The volume per atom and density of 8 crystals that contain yttrium are listed below. They were computed with VASP, using PBE. The mean atomic mass depends only on the formula, not on the calculations.

```
crystal	volume per atom (Å³)	mean atomic mass (u)	density (g/cm³)
Sr3Y (Cu3Au type)	47.7	87.9	3.063
LiY2Ge2 (P6/mmm)	30.2	66.0	3.623
YAl2N3 (Cmc2_1)	12.6	30.8	4.048
Nd2Y2Cl (P-6m2)	37.6	100.3	4.427
YNbSe3 (cubic perovskite)	30.5	83.7	4.562
Y3VCo (Pm-3m)	27.4	75.3	4.566
Y2As (R-3m)	29.1	84.2	4.816
YSe3 (I4/mmm)	24.1	81.5	5.616
```

Most crystals with a higher mean atomic mass also have a larger volume per atom. The rule is not strict. YSe3 does not fit the pattern when set beside LiY2Ge2. Its mean atomic mass is higher (81.5 u against 66.0 u). Its volume per atom is smaller (24.1 Å³ against 30.2 Å³). The volume per atom is largest for Sr3Y, with 47.7 Å³. It is smallest for YAl2N3, with 12.6 Å³.